Calculated values of the outward shift of the neighbours, defect formation energy and maximum shift of a host atom for 11 point defects in crystals that contain tellurium are summarized below. The calculations used PBEsol as implemented in VASP.

| crystal | crystal structure | defect | mean outward shift of neighbours (Å) | defect formation energy (eV) | max. shift of a host atom (Å) |
|---|---|---|---|---|---|
| GaInTe2 | R-3m | Ga-on-Te antisite, cell of 28 atoms | -0.195 | 0.682 | 0.2 |
| NaSbTe2 | R-3m | Te-on-Na antisite, cell of 28 atoms | -0.062 | 1.865 | 0.1 |
| Sn2Pb3Te4Se | R3m | Se-on-Sn antisite (site 2 of 2), cell of 30 atoms | -0.003 | 1.586 | 0.2 |
| Sc2Ni2SnTe | R3m | Sn-on-Te antisite, cell of 24 atoms | 0.024 | 0.747 | 0.1 |
| Zn3Te2Se | P3m1 | Zn vacancy (site 4 of 6), cell of 35 atoms | -0.236 | 1.914 | 0.3 |
| CdPbTe2 | R-3m | Cd vacancy, cell of 27 atoms | 0.044 | 1.276 | 0.1 |
| Zr2GaBiTe2 | P-4m2 | Ga-on-Te antisite, cell of 24 atoms | -0.025 | 1.526 | 0.1 |
| TaNbTe8 | P422 | Nb vacancy, cell of 39 atoms | -0.152 | 2.230 | 0.3 |
| Cd2TeSe | P-4m2 | Te-on-Se antisite, cell of 32 atoms | 0.135 | 0.347 | 0.1 |
| ZnCd3Te3Se | R3m | Cd-on-Zn antisite, cell of 32 atoms | 0.124 | 0.001 | 0.2 |
| ReMoTe2S2 | Imm2 | Te-on-S antisite (next to 2 Mo and 1 Re), cell of 24 atoms | 0.043 | 1.242 | 0.1 |

The outward shift of the neighbours ranges from -0.236 Å for the Zn vacancy in Zn3Te2Se to 0.135 Å for the Te-on-Se antisite in Cd2TeSe. Crystals with a larger outward shift of the neighbours tend to have a lower defect formation energy, although the trend is not strict. The Se-on-Sn antisite in Sn2Pb3Te4Se runs against this trend. Its outward shift of the neighbours is larger than that of the Ga-on-Te antisite in GaInTe2 (-0.003 Å against -0.195 Å), yet its defect formation energy is higher (1.586 eV against 0.682 eV). A further exception is found for the Cd vacancy in CdPbTe2 and the Sn-on-Te antisite in Sc2Ni2SnTe: the Cd vacancy in CdPbTe2 has the larger outward shift of the neighbours (0.044 Å against 0.024 Å), yet its defect formation energy of 1.276 eV is higher than the value of 0.747 eV for the Sn-on-Te antisite in Sc2Ni2SnTe. Averaged over the 3 crystals that contain cadmium, the outward shift of the neighbours is 0.101 Å. For the remaining crystals, the average is -0.076 Å.

Defect energies are for neutral defects, with atoms exchanged with the pure elements.